**Maximum atomic spin moment and surface energy for a set of films that contain iron**

The table lists the maximum atomic spin moment and surface energy of 14 films that contain iron, calculated with PBEsol in SIESTA 5.4.2.

| crystal | crystal structure | film | max. spin moment of an atom (μB) | surface energy (J/m²) |
|---|---|---|---|---|
| FeB4(010) | Pnnm | 5.3 Å | 0.5 | 4.271 |
| Fe2Co(100) | Fmmm | 5.6 Å | 3.0 | 3.194 |
| Fe2Ni(110) | I4/mmm | 5.2 Å | 2.9 | 3.121 |
| MnFe2Ni3(110) | Pmmm | 8.1 Å | 3.7 | 2.711 |
| FeRu2Si(110) | Heusler | 8.3 Å | 3.0 | 2.688 |
| FeNiPt(11-20) | P3m1 | 5.3 Å | 3.1 | 2.600 |
| FeCo2Si(110) | Heusler | 5.9 Å | 3.0 | 2.481 |
| GaFe3(111) | Cu3Au type | 4.2 Å | 2.5 | 2.368 |
| Fe2CoAu(110) | Pmmm | 4.3 Å | 2.8 | 2.055 |
| FeRu2Sn(110) | Heusler | 4.3 Å | 2.7 | 1.996 |
| LaFeGe3(100) | I4mm | 8.6 Å | 2.2 | 1.289 |
| KFe2As2(101) | I4/mmm | 7.1 Å | 2.3 | 1.081 |
| MgFeF4(100) | Cmmm | 6.7 Å | 3.7 | 0.554 |
| Na2CdFeAs2(001) | P-4m2 | 14.4 Å | 3.1 | 0.290 |

No clear relation between maximum atomic spin moment and surface energy is apparent in this set. Among the listed crystals, surface energy is highest for FeB4(010) (4.271 J/m²) and lowest for Na2CdFeAs2(001) (0.290 J/m²).